## Computed volume per atom, formation energy, density and band gap across crystals that contain boron

The volume per atom, formation energy, density and band gap of 10 crystals that contain boron were computed in the unnamed code at the HSE06 level and are listed here.

| crystal | structure | volume per atom (Å³) | formation energy (eV/atom) | density (g/cm³) | band gap (eV) |
|---|---|---|---|---|---|
| BaCaRuBO6 | F-43m | 10.445 | -1.64 | 6.125 | 1.454 |
| LiBS2 | I-42d | 14.623 | -0.89 | 2.324 | 3.362 |
| Nb3B2 | P4/mbm | 12.536 | -0.79 | 7.957 | 0.000 |
| Hf5NbB4 | P4/m | 14.294 | -0.51 | 11.949 | 0.000 |
| InAg2BS4 | I-4 | 20.304 | -0.44 | 4.801 | 2.168 |
| Hf3B2 | P4/mbm | 14.659 | -0.44 | 12.621 | 0.000 |
| GaAg2BSe3S | P1 | 21.221 | -0.39 | 5.529 | 2.106 |
| B4AsP3 | Cm | 12.053 | -0.37 | 3.635 | 1.672 |
| Ni2B | I4/mcm | 8.505 | -0.21 | 8.343 | 0.000 |
| Ga3InBBi5 | R3m | 30.912 | 0.23 | 7.412 | 0.000 |

The density ranges from 2.324 g/cm³ for LiBS2 to 12.621 g/cm³ for Hf3B2. Crystals with a larger band gap mostly have a lower density. Compare InAg2BS4 with B4AsP3: the band gap is 2.168 eV against 1.672 eV, while the density is 4.801 g/cm³ against 3.635 g/cm³, so InAg2BS4 has the higher density despite the larger band gap.